Table of germanium-doped crystals that contain nitrogen with their substitution energy, change in volume per atom and distance to the site's neighbours

The table below lists the substitution energy, change in volume per atom and distance to the site's neighbours of 13 germanium-doped crystals that contain nitrogen, all calculated with PET-OMAD-S in UPET 0.3.1.

<table>
<tr><th>crystal</th><th>crystal structure</th><th>defect</th><th>substitution energy (eV)</th><th>change in volume (%)</th><th>mean distance to neighbours (Å)</th></tr>
<tr><td>NbN</td><td>WC type</td><td>Ge-doped, cell of 36 atoms</td><td>4.0</td><td>0.356</td><td>2.336</td></tr>
<tr><td>ScAlN2</td><td>C2/m</td><td>Ge-doped, cell of 24 atoms</td><td>3.4</td><td>1.069</td><td>2.120</td></tr>
<tr><td>Si2CN4</td><td>Aea2</td><td>Ge-doped, cell of 28 atoms</td><td>2.9</td><td>−0.189</td><td>1.654</td></tr>
<tr><td>Al5GaP3N3</td><td>Cm</td><td>Ge-doped, cell of 36 atoms</td><td>2.5</td><td>0.801</td><td>1.972</td></tr>
<tr><td>Al2In4PN5</td><td>Cm</td><td>Ge-doped, cell of 24 atoms</td><td>2.4</td><td>1.017</td><td>1.961</td></tr>
<tr><td>AlIn3N4</td><td>Pm</td><td>Ge-doped, cell of 32 atoms</td><td>2.2</td><td>0.425</td><td>1.921</td></tr>
<tr><td>Al4PN3</td><td>P3m1</td><td>Ge-doped, cell of 32 atoms</td><td>1.3</td><td>0.175</td><td>2.390</td></tr>
<tr><td>AlGa2As2N</td><td>Imm2</td><td>Ge-doped, cell of 30 atoms</td><td>1.0</td><td>0.122</td><td>2.374</td></tr>
<tr><td>AlGa2N3</td><td>R3</td><td>Ge-doped, cell of 48 atoms</td><td>0.7</td><td>−0.116</td><td>1.891</td></tr>
<tr><td>GaN</td><td>zinc blende</td><td>Ge-doped, cell of 32 atoms</td><td>0.6</td><td>−0.076</td><td>1.889</td></tr>
<tr><td>Ga2InN3</td><td>I-4m2</td><td>Ge-doped, +2% biaxial strain in the (001) plane, cell of 30 atoms</td><td>0.5</td><td>0.083</td><td>1.909</td></tr>
<tr><td>Sc2Al2InN5</td><td>R3m</td><td>Ge-doped, cell of 40 atoms</td><td>0.1</td><td>−1.209</td><td>2.126</td></tr>
<tr><td>AlGa3In2N6</td><td>Cm</td><td>Ge-doped, cell of 36 atoms</td><td>−0.7</td><td>−1.876</td><td>1.901</td></tr>
</table>

As a rule, a larger change in volume per atom goes along with a higher substitution energy in this table, though it doesn't hold for every pair. Ge-doped Al4PN3 doesn't fit that tendency. Its change in volume per atom is larger than that of Ge-doped Si2CN4 (0.175 % against −0.189 %), yet its substitution energy is lower (1.3 eV against 2.9 eV). The same thing happens with Ge-doped Al2In4PN5 and Ge-doped NbN. The change in volume per atom of Ge-doped Al2In4PN5 is larger than that of Ge-doped NbN (1.017 % vs. 0.356 %), yet its substitution energy is lower (2.4 eV vs. 4.0 eV). Split the table by whether the crystals contain gallium: the 6 that do average 0.8 eV in substitution energy, the others 2.3 eV. Ge-doped NbN has the highest substitution energy in the table (4.0 eV), and Ge-doped AlGa3In2N6 has the lowest substitution energy (−0.7 eV).